The band gap, density, mean nearest-neighbour distance and effective electron mass in this table came from HISS calculations run in the unnamed code, one for each of the 6 crystals of space group I-4m2.

| crystal | band gap (eV) | density (g/cm³) | mean nearest-neighbour distance (Å) | electron mass (mₑ) |
|---|---|---|---|---|
| Ti2SiGeO8 | 5.3 | 4.6 | 1.712 | 2.9 |
| LuScV2O8 | 5.2 | 5.1 | 1.768 | 1.1 |
| Be4CdTe5 | 2.7 | 5.3 | 2.485 | 0.4 |
| SiGeSn2O8 | 5.2 | 6.0 | 1.736 | 0.3 |
| MgHg4S5 | 1.4 | 6.6 | 2.516 | 0.1 |
| MgHg4Se5 | 0.7 | 7.2 | 2.630 | 0.1 |

We grouped together the 3 crystals that contain oxygen. Their effective electron mass averaged 1.4 mₑ, while the other crystals averaged 0.2 mₑ. There was a rough trend the other way round: a higher density tended to come with a smaller effective electron mass.